# Mean nearest-neighbour distance and lattice parameter b in crystals of space group Pm that contain boron, computed values

Below are 7 crystals of space group Pm that contain boron. We calculated their mean nearest-neighbour distance and lattice parameter b with LDA, using VASP. The mean atomic mass is taken from the formula. It is not a result of the calculations.

| crystal | mean atomic mass (u) | mean nearest-neighbour distance (Å) | b (Å) |
|---|---|---|---|
| Al2InBSb4 | 83.33 | 2.4844 | 4.1894 |
| Al2InBAs4 | 59.91 | 2.2834 | 3.8557 |
| Al2InBP4 | 37.94 | 2.1875 | 3.6974 |
| FeCoPt2B4 | 68.52 | 1.9501 | 3.0261 |
| FeCoNi2B4 | 34.43 | 1.9346 | 2.9815 |
| MnFe2NiB4 | 33.57 | 1.9325 | 2.9413 |
| B2AsN | 27.64 | 1.6710 | 2.8231 |

B2AsN has the smallest lattice parameter b of all entries. Al2InBSb4 has the largest lattice parameter b. Sorting by lattice parameter b gives the same sequence as sorting by mean nearest-neighbour distance. Not a single crystal is out of place.